Calculations with WC in ABINIT gave the band gaps for 13 crystals that contain tin, which are tabulated below. All calculations used structures previously relaxed with PBEsol. The column for mean atomic mass followed from the composition alone and did not depend on the calculations.

```
crystal             band gap (eV)  mean atomic mass (u)
InCuAgSn (Pm)               0.000                   101
SnTe (rock salt)            0.000                   123
GeSn2Pb4C (P-4m2)           0.000                   144
Ta6SnPb (Pm-3)              0.000                   176
Sn4Se3S5 (Cm)               0.486                    73
CsRbSnI3Br3 (C2)            0.598                   106
Zn3SnO4 (Cm)                0.741                    47
Sn4SeS7 (R3m)               0.831                    65
Mg2HfSnO6 (P4/mmm)          0.890                    44
K2Sn2O3 (R-3m)              0.980                    52
HfSiSn2O8 (Cmm2)            1.973                    48
Si2GeSnO8 (Imm2)            2.538                    31
Hf2SiSnO8 (P-1)             2.973                    53
```

A close match in mean atomic mass between K2Sn2O3 (52 u) and Hf2SiSnO8 (53 u) was not reflected in the band gap, which was 0.980 eV and 2.973 eV, respectively. Crystals with a higher mean atomic mass mostly showed a smaller band gap. Against this tendency, the mean atomic mass of Hf2SiSnO8 (53 u) exceeded that of Mg2HfSnO6 (44 u), while the band gap of Hf2SiSnO8, at 2.973 eV, was larger than that of Mg2HfSnO6, at 0.890 eV. A further exception was found for K2Sn2O3 and Zn3SnO4: K2Sn2O3 had the higher mean atomic mass (52 u against 47 u), yet its band gap of 0.980 eV was larger than the 0.741 eV of Zn3SnO4.